# Data brief: mean nearest-neighbour distance, surface energy and work function of films with (11-20) faces that contain nitrogen

The table lists the mean nearest-neighbour distance, surface energy and work function of 12 films with (11-20) faces that contain nitrogen, calculated with r2SCAN in VASP.

\begin{tabular}{lrrrrr}
\hline
crystal & crystal structure & film & mean nearest-neighbour distance (Å) & surface energy (J/m²) & work function (eV) \\
\hline
GaInN2(11-20) & R-3m & 7.8 Å & 2.0924 & 1.8 & 4.573 \\
ScCu2IN2(11-20) & P-6m2 & 9.7 Å & 2.1047 & 0.4 & 4.551 \\
Al2GaN3(11-20) & P-3m1 & 4.4 Å & 1.9870 & 3.3 & 4.548 \\
TaN(11-20) & WC type & 7.3 Å & 2.1435 & 3.4 & 4.546 \\
WMoN2(11-20) & P-6m2 & 8.5 Å & 2.1141 & 1.9 & 4.434 \\
TaNbCN(11-20) & P3m1 & 8.9 Å & 2.1364 & 2.8 & 4.308 \\
HfTaN2(11-20) & P-6m2 & 9.0 Å & 2.1311 & 2.5 & 4.210 \\
NbN(11-20) & WC type & 5.9 Å & 2.1149 & 3.1 & 4.075 \\
ScTaN2(11-20) & P6\_3/mmc & 7.6 Å & 2.0965 & 3.0 & 3.555 \\
NbAlN2(11-20) & R-3m & 8.7 Å & 1.9915 & 2.7 & 3.357 \\
Zr2Ti2C3N(11-20) & R-3m & 6.3 Å & 2.0608 & 3.0 & 3.045 \\
Ba2N(11-20) & R-3m & 9.8 Å & 2.5343 & 0.3 & 2.149 \\
\hline
\end{tabular}

GaInN2(11-20) had the largest work function, at 4.573 eV, and Ba2N(11-20) the smallest, at 2.149 eV. No clear relation between the mean nearest-neighbour distance and the work function appeared in this table.